The table below lists the lattice parameter b, density and lattice parameter a of 15 crystals of space group Pm that contain selenium, calculated with PBE+D3(BJ) in VASP.

| crystal | b (Å) | density (g/cm³) | a (Å) |
|---|---|---|---|
| W2Mo2Se3S5 | 3.2000 | 7.216 | 5.53 |
| TaWSeS3 | 3.2632 | 7.965 | 5.65 |
| Ta2Mo2Se3S5 | 3.2812 | 6.917 | 5.68 |
| W3MoTeSe7 | 3.3002 | 8.758 | 5.98 |
| Ta2Mo2TeSe7 | 3.3393 | 8.096 | 5.85 |
| W2Mo2Te5Se3 | 3.3750 | 8.624 | 6.20 |
| TiW3Te3Se5 | 3.3933 | 8.829 | 5.91 |
| Mo2Te3Se | 3.4121 | 7.803 | 6.24 |
| W2Mo2Te7Se | 3.4518 | 8.821 | 6.28 |
| ZrTiSe2S2 | 3.5580 | 4.716 | 5.80 |
| NbBiSe2S2 | 3.6759 | 5.981 | 5.72 |
| ZrTiTe2Se2 | 3.6826 | 6.186 | 6.27 |
| Zr2TeSe2S | 3.7344 | 5.493 | 6.24 |
| Pt4TeSe4S3 | 3.7363 | 9.444 | 6.47 |
| Pt4TeSe6S | 3.7860 | 9.765 | 6.55 |

The lattice parameter a and the lattice parameter b tend to rise together: a larger lattice parameter a usually comes with a larger lattice parameter b. W2Mo2Te5Se3 goes against this trend. Its lattice parameter a is larger than that of NbBiSe2S2, 6.20 Å against 5.72 Å. Yet its lattice parameter b is smaller, 3.3750 Å against 3.6759 Å. At 6.55 Å, the lattice parameter a of Pt4TeSe6S is the largest listed here. The smallest value, 5.53 Å, is that of W2Mo2Se3S5.